Below are 13 crystals of space group R-3m with their net spin moment per atom and formation energy. All values were calculated with PBEsol using SIESTA.

```
crystal,net moment per atom (μB),formation energy (eV/atom)
Ni3Ag2,0.3,0.2346
AlCoCu2,0.4,0.0756
Co6Cu,1.4,0.0451
CoNi3,0.9,-0.0049
ZrMn2Ru4Mo,1.0,-0.0602
Co3Sn2S2,0.1,-0.4265
Ni3Cu2SbO8,0.2,-0.8892
Li2Ni3SbO8,0.2,-1.2761
CrPtO2,0.7,-1.4068
Li3Fe3PtO8,0.9,-1.4424
VMn3Ag2O8,0.8,-1.5146
MgNiO2,0.5,-1.8446
Na2VMn3O8,0.7,-1.9412
```

At 0.2346 eV/atom, the formation energy of Ni3Ag2 is the highest formation energy here. The lowest formation energy is that of Na2VMn3O8, at -1.9412 eV/atom. The net spin moment per atom doesn't follow the formation energy in any obvious pattern across this table. The 7 crystals that contain oxygen have a mean formation energy of -1.4736 eV/atom, the others one of -0.0227 eV/atom.